### Effective electron masses of crystals of space group P-3m1

In this section I turn to 9 crystals of space group P-3m1. Their effective electron masses, as listed below, come from calculations with r2SCAN+D3(BJ) that I carried out in VASP 6.6.1. The mean atomic mass is derived from the formula of each crystal and not from the calculations.

| crystal | electron mass (mₑ) | mean atomic mass (u) |
|---|---|---|
| SiH | 0.305 | 14.55 |
| MgMn2O8 | 3.078 | 23.83 |
| Mg2Al2Te2S3 | 0.339 | 50.44 |
| MoSeS | 0.588 | 68.99 |
| Mo2Se3S | 0.646 | 76.81 |
| In2SeS | 0.147 | 85.17 |
| Mg2In2Te2Se3 | 0.293 | 85.60 |
| Bi4P2Se3 | 0.133 | 126.09 |
| Bi4Sb2Se3 | 0.089 | 146.26 |

There is a tendency, though not a strict one, for the effective electron mass to decrease as the mean atomic mass increases. Consider Mo2Se3S and SiH. The mean atomic mass is 76.81 u for Mo2Se3S and 14.55 u for SiH, so Mo2Se3S has the higher mean atomic mass. Its effective electron mass, however, is larger: 0.646 mₑ, as against 0.305 mₑ. No crystal in the table exceeds MgMn2O8 in effective electron mass (3.078 mₑ), and none falls below Bi4Sb2Se3 (0.089 mₑ).